The table below lists the formation energy and elastic constant C11 of 10 crystals that contain tin, all calculated with PET-OMAD-S+D3(BJ) in UPET.

```
crystal              formation energy (eV/atom)  C11 (GPa)
SiSnC2 (P3m1)                            0.3601      322.6
Mg2SiSnN4 (I-4)                         -0.9354      224.6
Mg4SiSn3N8 (P3m1)                       -0.5953      226.7
Si5SnC6 (P3m1)                          -0.0476      417.8
Mg4Si3SnN8 (P3m1)                       -0.8974      271.6
SnC7 (P-43m)                             1.2624      472.1
Si2SnC3 (P3m1)                           0.1752      368.8
Si5SnC6 (P31m)                          -0.1070      438.9
Si7SnC8 (R3m)                           -0.1113      438.5
CsRbSn2Cl6 (P4/mmm)                     -1.5436       64.1
```

The formation energy ranges from -1.5436 eV/atom for CsRbSn2Cl6 up to 1.2624 eV/atom for SnC7. As a rule, the formation energy and the elastic constant C11 rise together here, although the rule need not hold for every pair. A case that runs against it is SiSnC2, whose formation energy of 0.3601 eV/atom exceeds the -0.1070 eV/atom of Si5SnC6 (P31m), while its elastic constant C11 of 322.6 GPa is lower than the value for Si5SnC6 (P31m), 438.9 GPa. A mean formation energy of 0.2553 eV/atom is found for the 6 crystals that contain carbon, and one of -0.9929 eV/atom for the rest.